**The longitudinal speed of sound, formation energy, maximum zone-centre phonon frequency without LO shift and bulk modulus of crystals of space group Pm**

The following table holds results for 13 crystals of space group Pm, namely their longitudinal speed of sound, formation energy, maximum zone-centre phonon frequency without LO shift and bulk modulus. These were computed with PET-OMat-S in UPET 0.3.1.

| crystal | longitudinal speed of sound (km/s) | formation energy (eV/atom) | max. phonon at Γ, no LO shift (cm⁻¹) | bulk modulus (GPa) |
|---|---|---|---|---|
| B4PN3 | 13.42 | -0.599 | 1077 | 271.5 |
| FeCo2NiB4 | 7.87 | -0.341 | 722 | 282.1 |
| Ti7NiSi8 | 7.36 | -0.654 | 448 | 142.2 |
| HfMoN | 5.68 | -0.866 | 600 | 223.3 |
| Zr2TiPtSi4 | 5.55 | -0.680 | 416 | 141.1 |
| Co6NiPd | 5.53 | 0.049 | 283 | 165.5 |
| Ru3W3P2 | 5.22 | -0.072 | 428 | 236.5 |
| HfTaN | 5.08 | -1.128 | 565 | 223.1 |
| PtIrSi2 | 5.04 | -0.720 | 434 | 196.8 |
| HfNi2PtSi4 | 4.92 | -0.470 | 412 | 150.1 |
| Pd3Pt2RuSi3 | 4.73 | -0.587 | 379 | 171.0 |
| Zn5HgTe6 | 3.35 | -0.414 | 176 | 40.7 |
| CuAg5Sn2 | 3.21 | 0.012 | 146 | 74.9 |

The maximum zone-centre phonon frequency without LO shift ranges from 146 cm⁻¹ for CuAg5Sn2 to 1077 cm⁻¹ for B4PN3. In this table, a higher maximum zone-centre phonon frequency without LO shift mostly goes along with a higher longitudinal speed of sound. Zr2TiPtSi4 and HfTaN are one counterexample. The maximum zone-centre phonon frequency without LO shift of HfTaN (565 cm⁻¹) is higher than that of Zr2TiPtSi4 (416 cm⁻¹), but the longitudinal speed of sound of HfTaN (5.08 km/s) is lower than that of Zr2TiPtSi4 (5.55 km/s).